A data brief on crystals of space group P4: volume per atom, density and formation energy

For 10 crystals of space group P4, the volume per atom, density and formation energy were calculated with PBEsol, using the unnamed plane-wave code, and are listed in the table.

```
crystal,volume per atom (Å³),density (g/cm³),formation energy (eV/atom)
CrWMoTeSe12,29.632,4.928,-0.021
W3MoSe12,28.287,5.853,-0.078
CrWMoTeS12,25.630,3.418,-0.187
W3MoS12,23.996,4.464,-0.364
W3MoO12,13.511,6.448,-2.140
MoSe3O12,13.469,4.044,-0.627
WMo3O12,13.464,5.116,-2.021
WMo2TeO12,13.215,5.461,-1.721
CrWMoTeO12,12.586,5.371,-1.568
Cr2WTeO12,12.122,5.201,-1.464
```

As a rule, the volume per atom is larger where the formation energy is higher, though the trend is not strict. For Cr2WTeO12 and W3MoO12, the relation is reversed. The formation energy of Cr2WTeO12 is higher (-1.464 eV/atom against -2.140 eV/atom), but its volume per atom is smaller (12.122 Å³ against 13.511 Å³). Consider W3MoO12 13.511 Å³, W3MoS12 23.996 Å³, W3MoSe12 28.287 Å³. Here a single element moves down its group, and each step gives a higher value of the volume per atom.